Listed below are the effective hole mass, volume per atom and effective electron mass of 15 crystals that contain bismuth, as calculated with r2SCAN in the unnamed plane-wave code.

\begin{tabular}{lrrr}
\hline
crystal & hole mass (mₑ) & volume per atom (Å³) & electron mass (mₑ) \\
\hline
Cs3Bi (Fm-3m) & 0.8 & 51.39 & 0.16 \\
Al6BiSb5 (P-4m2) & 0.2 & 29.90 & 0.35 \\
Al2BiAs (P-4m2) & 0.1 & 27.20 & 0.07 \\
BiBrO (Pnma) & 1.1 & 22.44 & 0.59 \\
Bi4AsIO4 (C2/m) & 0.2 & 20.36 & 0.17 \\
LaAg2BiSe2O2 (P4mm) & 0.7 & 19.61 & 0.19 \\
Y3BiSe2O4 (Amm2) & 0.7 & 17.81 & 0.93 \\
ScBiSeO2 (Cmcm) & 0.5 & 16.96 & 0.56 \\
Y2BiSb3Br2O8 (I4mm) & 1.0 & 16.61 & 0.27 \\
LaLu2BiO6 (P-3m1) & 1.6 & 15.94 & 0.54 \\
LiMoBiO6 (Imma) & 3.4 & 15.80 & 0.99 \\
LaSc2BiO6 (P-3m1) & 1.6 & 14.85 & 0.54 \\
CdBi2O6 (Pmn2\_1) & 2.5 & 14.15 & 0.38 \\
ScBiO3 (R32) & 0.8 & 13.99 & 2.84 \\
NaTi2BiO6 (R3) & 2.4 & 11.75 & 1.52 \\
\hline
\end{tabular}

Crystals with a larger volume per atom tend to have a smaller effective hole mass. An exception to this tendency is provided by Cs3Bi and Bi4AsIO4: Cs3Bi has the larger volume per atom of the two (51.39 Å³ against 20.36 Å³), yet its effective hole mass (0.8 mₑ) is larger than that of Bi4AsIO4 (0.2 mₑ).

A further exception is given by BiBrO and ScBiSeO2: BiBrO has the larger volume per atom (22.44 Å³ against 16.96 Å³), yet its effective hole mass of 1.1 mₑ is larger than that of ScBiSeO2 (0.5 mₑ). The 12 crystals that contain oxygen have a mean volume per atom of 16.69 Å³, compared with 36.16 Å³ for the remaining crystals. The crystals CdBi2O6 and ScBiO3 have nearly the same volume per atom (14.15 Å³ and 13.99 Å³) but clearly different effective hole masses (2.5 mₑ and 0.8 mₑ). Values of the volume per atom range from 11.75 Å³ for NaTi2BiO6 to 51.39 Å³ for Cs3Bi.